For 17 films with (11-20) faces, the surface energy and band gap given below were calculated with r2SCAN using the unnamed plane-wave code.

```
crystal            crystal structure    film  surface energy (J/m²)  band gap (eV)
ZrHfC2(11-20)                  P-6m2   5.0 Å                    3.5          0.000
TiNbCN(11-20)                    R3m   9.2 Å                    3.0          0.000
TiNbC(11-20)                    P3m1   6.1 Å                    3.0          0.000
TiAl2W3C2(11-20)                P3m1   7.5 Å                    2.7          0.000
CoAgO2(11-20)               P6_3/mmc   7.1 Å                    1.7          0.266
HfCdO3(11-20)                    R3c  11.0 Å                    1.4          2.789
TiSe(11-20)                NiAs type  10.1 Å                    1.0          0.000
ZnCdO2(11-20)                   P3m1   6.7 Å                    0.8          1.214
SrAlGe(11-20)                  P-6m2  12.9 Å                    0.8          0.000
Ga5As3P2(11-20)                  R3m   5.9 Å                    0.8          0.585
Al2GaIn2P5(11-20)                R3m   4.0 Å                    0.7          2.370
Ga2BSbAs2(11-20)                P3m1   3.9 Å                    0.6          1.559
ZnSnSbAs(11-20)                  R3m  10.6 Å                    0.5          0.484
GaInSb2(11-20)                   R3m  11.4 Å                    0.5          0.744
CuInS2(11-20)               P6_3/mmc   9.8 Å                    0.4          1.318
MgCdTe2(11-20)                  P3m1   9.1 Å                    0.3          2.546
RbSbF6(11-20)                    R-3  11.6 Å                    0.1          6.287
```

ZrHfC2(11-20) shows the highest surface energy in the table (3.5 J/m²), while RbSbF6(11-20) shows the lowest surface energy (0.1 J/m²). As the band gap increases, the surface energy tends to decrease. One departure from the trend concerns HfCdO3(11-20) and ZnSnSbAs(11-20). The band gap is 2.789 eV for HfCdO3(11-20) and 0.484 eV for ZnSnSbAs(11-20), while the surface energy is 1.4 J/m² and 0.5 J/m² respectively, so the surface energy of HfCdO3(11-20) is higher. Averaged over the 4 crystals that contain carbon, the surface energy is 3.0 J/m², compared with 0.7 J/m² for the remaining entries.